Computed minimum direct gap, formation energy and effective electron mass of crystals of four elements

The minimum direct gap, formation energy and effective electron mass given here for 11 crystals of four elements came from PBEsol calculations run in VASP 6.6.1. Unlike the other columns, the mean atomic mass came directly from the formula of each crystal.

```
crystal            minimum direct gap (eV)  formation energy (eV/atom)  mean atomic mass (u)  electron mass (mₑ)
MgZn3Se2S2 (Cmm2)                     1.73                     -0.8634                  55.3               0.151
La2LuAlO6 (C2/m)                      3.93                     -3.4625                  57.6               1.069
CsGeI2Br (Pmm2)                       0.54                     -1.1012                 107.8               0.193
Ca2SnPbO6 (I4/m)                      1.25                     -2.0136                  50.2               0.240
MgZn6HgS8 (P3m1)                      1.09                     -0.7900                  54.6               0.180
Sc2Al3InN6 (P31m)                     2.95                     -1.2521                  30.8               0.338
Mg2Sn2SeS3 (Pm)                       0.59                     -0.8720                  57.6               0.298
ZrGe2SnO6 (Amm2)                      1.59                     -1.8093                  45.1               0.439
NaSr2ClO6 (Fm-3m)                     1.12                     -1.4183                  33.0               0.547
LiZn5O3F5 (R3m)                       1.84                     -1.9865                  34.1               0.327
Si2SnCO8 (Imm2)                       2.51                     -1.8121                  26.2               0.346
```

The formation energy ranged from -3.4625 eV/atom for La2LuAlO6 to -0.7900 eV/atom for MgZn6HgS8. Where the formation energy was higher, the effective electron mass was mostly smaller. Not every pair followed it. NaSr2ClO6 had a higher formation energy than Ca2SnPbO6 (-1.4183 eV/atom against -2.0136 eV/atom), but an effective electron mass of 0.547 mₑ, which was larger than the 0.240 mₑ of Ca2SnPbO6. Another exception was found for ZrGe2SnO6, which had a higher formation energy than LiZn5O3F5 (-1.8093 eV/atom and -1.9865 eV/atom) but an effective electron mass that was larger (0.439 mₑ and 0.327 mₑ).